Here we collect the maximum atomic spin moment, formation energy and lattice parameter a of 7 crystals of space group I4/mmm that contain arsenic. Every value was calculated with PBE, using the unnamed code.

\begin{tabular}{lrrr}
\hline
crystal & max. spin moment of an atom (μB) & formation energy (eV/atom) & a (Å) \\
\hline
BaMnBiAs & 3.7 & -0.619 & 4.4358 \\
SrMnBiAs & 3.6 & -0.566 & 4.3852 \\
CaMnBiAs & 3.5 & -0.514 & 4.3315 \\
LaMnBiAs & 3.2 & -0.627 & 4.3244 \\
KCr2As2 & 2.4 & -0.244 & 4.1445 \\
KMn2As2 & 2.0 & -0.336 & 3.8577 \\
KFe2As2 & 0.9 & -0.292 & 3.7350 \\
\hline
\end{tabular}

Of all the crystals in the table, BaMnBiAs has the largest maximum atomic spin moment at 3.7 μB, while KFe2As2 has the smallest maximum atomic spin moment at 0.9 μB. There are no exceptions in this table: the ranking by maximum atomic spin moment and the ranking by lattice parameter a are identical. CaMnBiAs 3.5 μB, SrMnBiAs 3.6 μB, BaMnBiAs 3.7 μB: along this series, where one element moves down its group, the maximum atomic spin moment rises at every step. Taking the 3 crystals that contain potassium on their own, their maximum atomic spin moment averages 1.8 μB. For the remaining crystals the mean is 3.5 μB.

Calculations of this kind do not tell us whether all of these crystals can actually be made. Some of them exist only on paper.